We calculated the outward shift of the neighbours, maximum shift of a host atom and density of states near the Fermi level of 12 carbon vacancies with PBEsol, using GPAW 26.7.0, and collected the results in the table.

| crystal | crystal structure | defect | mean outward shift of neighbours (Å) | max. shift of a host atom (Å) | DOS within 0.4 eV of the Fermi level (states/eV per atom) |
|---|---|---|---|---|---|
| Si2Ge3C | P3m1 | C vacancy, cell of 23 atoms | −0.2 | 1.58 | 0.26 |
| WSiC2 | P3m1 | C vacancy (next to 4 Si), −0.5% biaxial strain in the (0001) plane, cell of 31 atoms | 0.2 | 0.62 | 0.36 |
| Si3GeC2 | Pmm2 | C vacancy (site 1 of 3), cell of 23 atoms | 0.0 | 0.50 | 0.18 |
| Si2GeC | P-4m2 | C vacancy, cell of 31 atoms | −0.2 | 0.34 | 0.29 |
| Si5Ge4Sn3C4 | P3m1 | C vacancy (site 1 of 4), cell of 47 atoms | −0.1 | 0.17 | 0.25 |
| ZrTa3C4 | Pm-3m | C vacancy (next to 6 Ta), cell of 31 atoms | 0.1 | 0.13 | 0.30 |
| SrHfB2C2 | P-3m1 | C vacancy, cell of 23 atoms | 0.1 | 0.11 | 0.28 |
| TaNbW2C4 | P3m1 | C vacancy (next to 3 Nb and 3 W), cell of 31 atoms | 0.1 | 0.10 | 0.35 |
| Ti2Ta3C5 | C2/m | C vacancy (site 3 of 3), cell of 29 atoms | 0.1 | 0.09 | 0.30 |
| InC | rock salt | C vacancy, cell of 31 atoms | 0.1 | 0.08 | 0.48 |
| Ta3WC2 | P3m1 | C vacancy (next to 3 Ta and 3 W), cell of 23 atoms | 0.0 | 0.04 | 0.49 |
| Nb2AsC | P6_3/mmc | C vacancy, cell of 31 atoms | 0.0 | 0.04 | 0.36 |

The highest density of states near the Fermi level in the table belongs to the C vacancy in Ta3WC2 (0.49 states/eV per atom), the lowest to the C vacancy in Si3GeC2 (0.18 states/eV per atom). Where the maximum shift of a host atom is larger, the density of states near the Fermi level is usually lower.

One pair that goes against it is the C vacancy in WSiC2 (maximum shift of a host atom 0.62 Å, density of states near the Fermi level 0.36 states/eV per atom) and the C vacancy in SrHfB2C2 (maximum shift of a host atom 0.11 Å, density of states near the Fermi level 0.28 states/eV per atom). The C vacancy in WSiC2 has the larger maximum shift of a host atom, yet its density of states near the Fermi level is higher. Take the 4 crystals that contain germanium. Their mean density of states near the Fermi level is 0.24 states/eV per atom, against 0.36 states/eV per atom for the others.